We calculated the effective electron mass and minimum direct gap of 7 crystals of two elements. The calculations used r2SCAN and were run in VASP. The crystal structures were relaxed beforehand with another method, PBEsol. The formula alone gives the mean atomic mass. No calculation was needed for it.

```
crystal,electron mass (mₑ),minimum direct gap (eV),mean atomic mass (u)
Y2O3 (P-3m1),0.78,5.307,45
Y2O3 (Ia-3),0.56,4.785,45
SiO2 (Fddd),0.52,6.308,20
BN (zinc blende),0.38,9.558,12
Al4C3 (R-3m),0.35,2.380,21
ZnSe (wurtzite),0.13,2.007,72
Sn3N4 (P31c),0.13,0.742,59
```

BN has the largest minimum direct gap in the table, 9.558 eV. Sn3N4 has the smallest, 0.742 eV. As a tendency, the minimum direct gap is smaller in crystals whose mean atomic mass is higher. Y2O3 (P-3m1) and Al4C3 break the tendency. With 45 u, Y2O3 (P-3m1) has a higher mean atomic mass than Al4C3, which has 21 u. Yet the minimum direct gap of Y2O3 (P-3m1), 5.307 eV, is larger than that of Al4C3, 2.380 eV.